**Sheets that contain hafnium compared by ionisation energy and band gap**

The table lists ionisation energy and band gap for 6 sheets that contain hafnium. All values were calculated with HSE06 in VASP. The structures were relaxed beforehand with LDA, a different method.

```
crystal   ionisation energy (eV)  band gap (eV)
Zr2HfSe6                    5.91            1.0
Hf3Se5S                     5.98            1.2
Hf4Se5S3                    6.11            1.2
ZrHfSeS3                    6.43            1.4
Hf4SeS7                     6.69            1.8
HfS2                        6.86            2.0
```

In most cases, the band gap is larger when the ionisation energy is higher. This is a tendency, not a law. Of all the crystals here, HfS2 has the largest band gap. Its value is 2.0 eV. The smallest band gap is that of Zr2HfSe6, 1.0 eV.